### Calculated mean nearest-neighbour distance and band gap of crystals that contain magnesium

For 9 crystals that contain magnesium, the mean nearest-neighbour distance and band gap were computed with PBEsol using VASP 6.6.1, and the results are collected in the following table.

```
crystal            structure  mean nearest-neighbour distance (Å)  band gap (eV)
Mg3Zn2CuO6                Cm                                 1.96            0.0
MgHfO3                   R-3                                 2.03            5.0
Mg2Cd3O5               I-4m2                                 2.09            0.4
MgZnCd4N4             P4/mmm                                 2.09            0.0
RbMgF3      cubic perovskite                                 2.20            7.2
Mg3P2                  Pn-3m                                 2.59            1.0
La2MgNi2              P4/mbm                                 2.79            0.0
BaMg3S4                Pm-3m                                 2.81            1.1
MgAl                    P2/m                                 2.90            0.0
```

No tendency linking the mean nearest-neighbour distance to the band gap could be identified from these data. The mean nearest-neighbour distances range from 1.96 Å for Mg3Zn2CuO6 to 2.90 Å for MgAl.